**Calculated band gap, density and volume per atom for crystals that contain yttrium**

We ran AM05 calculations in VASP 6.6.1 on 15 crystals that contain yttrium, and what you see in the table are the resulting band gap, density and volume per atom. You get the mean atomic mass straight from the formula, so it isn't a calculated result.

\begin{tabular}{lrrrrr}
\hline
crystal & structure & band gap (eV) & mean atomic mass (u) & density (g/cm³) & volume per atom (Å³) \\
\hline
YPd3 & Cu3Au type & 0.000 & 102.0 & 10.2 & 16.678 \\
La3YN4 & Pm-3m & 0.000 & 70.2 & 6.8 & 17.179 \\
Y2Ga3N5 & R-3m & 1.232 & 45.7 & 6.7 & 11.329 \\
YTlCdN2 & Pmm2 & 0.000 & 86.7 & 6.7 & 21.612 \\
YNi2P2 & I4/mmm & 0.000 & 53.6 & 6.6 & 13.565 \\
Y3GaN4 & R-3m & 0.600 & 49.1 & 6.2 & 13.040 \\
Y2Te2O & P-6m2 & 0.419 & 89.8 & 5.5 & 26.940 \\
YV2InO8 & I-4 & 1.964 & 36.1 & 5.3 & 11.377 \\
Y2Sc3N5 & R-3m & 0.000 & 38.3 & 5.1 & 12.415 \\
YV2GaO8 & I-4 & 1.814 & 32.4 & 5.0 & 10.782 \\
YScAl2N4 & P4/mmm & 0.357 & 30.5 & 4.6 & 10.960 \\
YV2AlO8 & I-4 & 2.018 & 28.8 & 4.6 & 10.500 \\
YScV2O8 & I-4 & 2.387 & 30.3 & 4.5 & 11.067 \\
YP & rock salt & 0.000 & 59.9 & 4.5 & 21.988 \\
YAl3 & Cu3Au type & 0.000 & 42.5 & 3.8 & 18.727 \\
\hline
\end{tabular}

If you sort by mean atomic mass, you'll see that the volume per atom mostly goes up along with it, so a higher mean atomic mass tends to come with a larger volume per atom. If you compare YPd3 with YP, it goes against the trend. YPd3 has the higher mean atomic mass (102.0 u against 59.9 u), and still its volume per atom (16.678 Å³) is smaller than that of YP (21.988 Å³).

Whether all of these crystals can be made is a separate question that calculations of this kind do not answer, since some exist only on paper.